# Computed mean nearest-neighbour distance and density of selected crystals that contain indium

The mean nearest-neighbour distance and density of 12 crystals that contain indium were computed with CP2K, using PBE+D3, and are shown in the following table. The mean atomic mass column needs no calculation, since it follows from the formula alone.

\begin{tabular}{lrrrr}
\hline
crystal & structure & mean nearest-neighbour distance (Å) & density (g/cm³) & mean atomic mass (u) \\
\hline
AlInP2 & P3m1 & 2.421 & 3.65 & 51 \\
Li4In2SbAs & Pmma & 2.761 & 5.09 & 57 \\
Li4In2SbAs & P4/mmm & 2.851 & 5.09 & 57 \\
Al2In4AsP5 & Pm & 2.462 & 4.19 & 62 \\
In2BAsP2 & I-4m2 & 2.353 & 4.88 & 63 \\
AlGaIn2Se6 & P-6m2 & 2.592 & 5.30 & 80 \\
InCuSe2 & I-42d & 2.472 & 5.66 & 84 \\
AlIn5Sb4N2 & Pm & 2.407 & 5.76 & 93 \\
GaIn4Sb3AsP & Cm & 2.623 & 5.33 & 100 \\
GaInSb2 & P-4m2 & 2.739 & 5.44 & 107 \\
GaIn2Sb3 & C222 & 2.755 & 5.45 & 111 \\
GaIn3Sb4 & P-43m & 2.765 & 5.46 & 113 \\
\hline
\end{tabular}

For this set of crystals, the mean atomic mass and the mean nearest-neighbour distance appear to vary independently of each other. The largest mean nearest-neighbour distance in the table belongs to Li4In2SbAs (P4/mmm), at 2.851 Å. The smallest belongs to In2BAsP2, at 2.353 Å.